**Values of band gaps in crystals that contain hafnium**

Calculated band gaps (method revPBE, code PySCF) are tabulated for 11 crystals that contain hafnium. All calculations start from structures previously relaxed with PBE. The mean atomic mass is not a result of the calculations. It follows from the formula.

```json
[
  {"crystal": "BaSrHfTiO6", "structure": "F-43m", "band gap (eV)": 2.4, "mean atomic mass (u)": 55},
  {"crystal": "BaSrHf2O6", "structure": "Fm-3m", "band gap (eV)": 3.7, "mean atomic mass (u)": 68},
  {"crystal": "HfO2", "structure": "rutile", "band gap (eV)": 3.9, "mean atomic mass (u)": 70},
  {"crystal": "HfO2", "structure": "Pca2_1", "band gap (eV)": 4.4, "mean atomic mass (u)": 70},
  {"crystal": "HfO2", "structure": "fluorite", "band gap (eV)": 4.0, "mean atomic mass (u)": 70},
  {"crystal": "HfO2", "structure": "P4_2/nmc", "band gap (eV)": 4.7, "mean atomic mass (u)": 70},
  {"crystal": "HfPbO3", "structure": "cubic perovskite", "band gap (eV)": 2.3, "mean atomic mass (u)": 87},
  {"crystal": "HfSiSe", "structure": "P4/nmm", "band gap (eV)": 0.0, "mean atomic mass (u)": 95},
  {"crystal": "HfC", "structure": "rock salt", "band gap (eV)": 0.0, "mean atomic mass (u)": 95},
  {"crystal": "Hf2CN", "structure": "P4/mmm", "band gap (eV)": 0.0, "mean atomic mass (u)": 96},
  {"crystal": "HfN", "structure": "rock salt", "band gap (eV)": 0.0, "mean atomic mass (u)": 96}
]
```

Of the entries, 7 contain oxygen. Their mean band gap is 3.6 eV, compared with 0.0 eV for the remainder. Crystals with a higher mean atomic mass tend to have a smaller band gap. The trend does not hold for HfO2 (Pca2_1) compared with BaSrHfTiO6. With a mean atomic mass of 70 u against 55 u, HfO2 (Pca2_1) still has the larger band gap, 4.4 eV against 2.4 eV. A further exception: HfO2 (P4_2/nmc) has the higher mean atomic mass (70 u against 68 u for BaSrHf2O6), yet its band gap is larger (4.7 eV against 3.7 eV).